### Electron affinity, ionisation energy and band gap across films with (11-20) faces

The table lists the electron affinity, ionisation energy and band gap of 7 films with (11-20) faces, calculated with r2SCAN in VASP 6.6.1. A relaxation with PBEsol provides the crystal structures used here.

| crystal | crystal structure | film | electron affinity (eV) | ionisation energy (eV) | band gap (eV) |
|---|---|---|---|---|---|
| CsKBr2(11-20) | – | 7 Å, Cs at the surface | 1.1 | 5.68 | 4.603 |
| La2MgHfSO5(11-20) | – | 11 Å, S at the surface | 3.8 | 7.27 | 3.521 |
| MgS2(11-20) | R-3m | 7.9 Å | 3.9 | 5.44 | 1.531 |
| CdHgTeS(11-20) | R3m | 8.7 Å | 4.4 | 5.59 | 1.211 |
| GaIn4Sb3As2(11-20) | R3m | 8.9 Å | 3.8 | 4.89 | 1.080 |
| SiGeSn2(11-20) | R3m | 8.5 Å, H-capped | 3.7 | 4.65 | 0.986 |
| K4ZnAs2(11-20) | R-3m | 14.2 Å | 2.2 | 2.93 | 0.753 |

In most pairs of crystals, the one with the higher ionisation energy also has the larger band gap. La2MgHfSO5(11-20) breaks the pattern relative to CsKBr2(11-20). Its ionisation energy is higher (7.27 eV against 5.68 eV), and still its band gap is smaller (3.521 eV against 4.603 eV). The band gap ranges from 0.753 eV for K4ZnAs2(11-20) to 4.603 eV for CsKBr2(11-20).